This entry holds the electron affinity and minimum direct gap of 15 films that contain hafnium, as calculated with PBE in CP2K 2026.2. Structural relaxation was done beforehand with PBEsol.

\begin{tabular}{lrrrr}
\hline
crystal & crystal structure & film & electron affinity (eV) & minimum direct gap (eV) \\
\hline
SrHfO3(100) & I4/mcm & 5.7 Å & 1.6 & 3.904 \\
ZrHfSe4(100) & I-4m2 & 5.3 Å & 5.1 & 0.911 \\
HfSnS4(110) & Imma & 10.3 Å & 5.1 & 1.151 \\
ZrHfO4(100) & I-4m2 & 8.0 Å & 2.9 & 4.363 \\
HfCdAs2O8(100) & I-4m2 & 6.9 Å & 4.8 & 2.975 \\
Hf2NiPtGe2(11-20) & R3m & 4.2 Å & 3.7 & 0.301 \\
CaHfO2F2(11-20) & R3m & 3.7 Å & 1.5 & 4.366 \\
Sr2HfSnO6(100) & I4/m & 5.7 Å & 2.4 & 3.135 \\
ZrHfS4(010) & P2\_1/m & 3.8 Å & 4.6 & 1.931 \\
HfTiO4(100) & C2/m & 10.0 Å & 4.0 & 2.172 \\
HfSiO4(110) & F-43m & 5.8 Å & 4.4 & 0.856 \\
Hf3SnO8(001) & Immm & 6.8 Å & 4.5 & 3.166 \\
MgHf2O5(001) & Cmcm & 5.2 Å & 2.1 & 3.769 \\
HfSnO4(010) & P2\_1/m & 6.9 Å & 4.1 & 2.905 \\
HfO2(100) & P4\_2/nmc & 10.7 Å & 1.9 & 3.920 \\
\hline
\end{tabular}

Taking the 11 crystals that contain oxygen separately, their mean electron affinity comes to 3.1 eV, while the others average 4.6 eV. Crystals with a larger electron affinity tend to have a smaller minimum direct gap, though not in every case. HfCdAs2O8(100) and Hf2NiPtGe2(11-20) go against this tendency. HfCdAs2O8(100) has the larger electron affinity (4.8 eV against 3.7 eV), yet its minimum direct gap is larger (2.975 eV against 0.301 eV).